# Calculated values of density, mean nearest-neighbour distance and Drude plasma energy for crystals of two elements

The table below lists the density, mean nearest-neighbour distance and Drude plasma energy of 9 crystals of two elements, which I calculated with PBE in VASP 6.6.1. Note on the mean atomic mass: it follows from the formula and does not depend on the calculations.

```
crystal,structure,density (g/cm³),mean atomic mass (u),mean nearest-neighbour distance (Å),Drude plasma energy (eV)
KAg,P4/mmm,3.5,73,3.576,2.36
BaCd,CsCl type,5.4,125,3.683,4.41
HfAl3,I4/mmm,6.3,65,2.826,4.80
KW,CsCl type,7.3,111,3.210,5.17
TaFe,CsCl type,13.7,118,2.654,5.62
Li2Mg,I4/mmm,1.1,13,2.929,6.92
PtW3,Cu3Au type,19.5,187,2.821,7.08
RuOs3,Imm2,19.7,168,2.678,7.95
Al5Cu,P4/mmm,3.5,33,2.733,10.07
```

The Drude plasma energy ranges from 2.36 eV for KAg to 10.07 eV for Al5Cu. As a rule, though with some exceptions, I find a smaller mean nearest-neighbour distance for crystals whose Drude plasma energy is higher. For PtW3 and TaFe, the trend is reversed: PtW3 has the higher Drude plasma energy of the two (7.08 eV and 5.62 eV), but the mean nearest-neighbour distance of PtW3 (2.821 Å) is larger than that of TaFe (2.654 Å).